## Maximum zone-centre phonon frequency without LO shift and elastic constant C33 for a set of crystals that contain tellurium

This table summarises the maximum zone-centre phonon frequency without LO shift and elastic constant C33 of 6 crystals that contain tellurium. The values are not measured but were calculated with PBEsol in ABINIT.

| crystal | max. phonon at Γ, no LO shift (cm⁻¹) | C33 (GPa) |
|---|---|---|
| ZnBeTeSe (P3m1) | 516 | 133 |
| Zn2HgTe3 (I-4m2) | 184 | 64 |
| CaIn2Te4 (I-4) | 180 | 12 |
| MgZn2TeS2 (P3m1) | 338 | 105 |
| Zn2CdTeS2 (P3m1) | 317 | 109 |
| Zn2HgTeS2 (P3m1) | 319 | 111 |

The table shows a broad tendency for the maximum zone-centre phonon frequency without LO shift to follow the elastic constant C33: where the elastic constant C33 is higher, the maximum zone-centre phonon frequency without LO shift is usually higher too. Zn2CdTeS2 departs from this tendency. Its elastic constant C33 is higher than that of MgZn2TeS2 (109 GPa against 105 GPa), yet its maximum zone-centre phonon frequency without LO shift is lower (317 cm⁻¹ against 338 cm⁻¹). Of the crystals in the table, 3 contain sulfur. Their mean elastic constant C33 is 108 GPa, while that of the remaining crystals is 70 GPa. At the extremes of the table are ZnBeTeSe, whose elastic constant C33 of 133 GPa is the highest elastic constant C33 listed, and CaIn2Te4, whose elastic constant C33 of 12 GPa is the lowest elastic constant C33.